The table below collects the density of states near the Fermi level, change in volume per atom and distance to the site's neighbours for 19 point defects in crystals that contain carbon. Every value comes from a PBE calculation carried out in VASP.

```
crystal,crystal structure,defect,DOS within 0.4 eV of the Fermi level (states/eV per atom),change in volume (%),mean distance to neighbours (Å)
HfC,rock salt,"Ti-doped, cell of 32 atoms",0.14,-1.044,2.2801
Zr2Hf3C5,R-3m,6.67% P,0.16,2.643,2.4992
ZrHf6C7,R-3m,5.56% Sc,0.16,0.044,2.3490
LaB4C2,Amm2,"N-doped, cell of 28 atoms",0.17,1.733,1.9231
YTaC2,R-3m,"N-doped, cell of 28 atoms",0.17,-0.411,2.3732
ZrHf4C5,R-3m,6.67% B,0.18,0.656,2.3844
ZrHfC2,P4/mmm,6.25% O,0.18,-0.320,2.3824
GeSn2C,P-4m2,12.5% N,0.23,0.156,2.3357
Hf5Al2C3,R-3m,6.67% Ta,0.28,-1.011,2.3060
ZrHf4CN4,R3m,6.25% As,0.29,3.314,2.4967
Ta3AlC2,P6_3/mmc,25% Fe,0.32,-1.123,2.8779
NbMoCN,R3m,"Sb-doped, cell of 28 atoms",0.34,2.177,2.2431
TiTaCN,P4/mmm,"Zr-doped, cell of 32 atoms",0.36,1.551,2.2532
Ti3Nb3Al2C4,P-3m1,25% Zn,0.37,0.051,3.0019
TaNbCN,P3m1,"11.1% O, −0.5% biaxial strain in the (0001) plane",0.38,0.387,2.2893
V4AlC3,P6_3/mmc,16.7% B,0.42,0.888,2.1291
TaNbC2,P-6m2,12.5% O,0.47,-0.131,2.2186
TaVC2,P4/mmm,25% W,0.49,1.439,2.2038
V2AlC,P6_3/mmc,12.5% Zn,0.57,-0.023,2.8260
```

The distance to the site's neighbours ranges from 1.9231 Å for N-doped LaB4C2 up to 3.0019 Å for Ti3Nb3Al2C4 with 25% Zn. The changes in volume per atom do not follow the distances to the site's neighbours in any clear way across this set. A close match in distance to the site's neighbours does not imply a close match in change in volume per atom, as the comparison of Ti-doped HfC and Zr-doped TiTaCN shows: their distances to the site's neighbours are 2.2801 Å and 2.2532 Å, their changes in volume per atom -1.044 % and 1.551 %.